# Volume per atom, density, Debye temperature and bulk modulus of crystals that contain yttrium

Calculations with LDA in SIESTA gave volume per atom, density, Debye temperature and bulk modulus for 11 crystals that contain yttrium, as tabulated below. Densities calculated with LDA are usually slightly too high, because the volumes come out slightly smaller than measured. Calculations like these say nothing about whether every crystal here can be made, and some are known only on paper.

```
crystal      structure  volume per atom (Å³)  density (g/cm³)  elastic Debye temperature (K)  bulk modulus (GPa)
YSe        zinc blende                  30.8             4.53                          123.1                  60
YPtBi     half-Heusler                  24.1            11.31                          237.2                 107
YPdBi     half-Heusler                  23.8             9.42                          250.1                  94
YZn               R-3m                  22.9             5.60                          222.1                  52
YSe          rock salt                  22.7             6.15                          292.0                  94
YNiBi     half-Heusler                  21.2             9.32                          304.6                 101
Y2PN            P4/mmm                  17.9             5.16                          515.2                 120
YIn3N4           Pm-3m                  12.9             7.88                          526.2                 177
Y2GaInN4          P2/m                  12.5             6.97                          461.6                 184
YSc2InN4        P4/mmm                  12.2             5.96                          673.5                 198
YSc2GaN4        P4/mmm                  11.5             5.49                          727.3                 198
```

The table shows a tendency for volume per atom to be smaller where Debye temperature is higher. An exception: YPtBi has a Debye temperature of 237.2 K against 222.1 K for YZn, so the higher value, but a volume per atom of 24.1 Å³ against 22.9 Å³, which is larger. Down the group, Debye temperature falls at each step: YNiBi 304.6 K, YPdBi 250.1 K, YPtBi 237.2 K.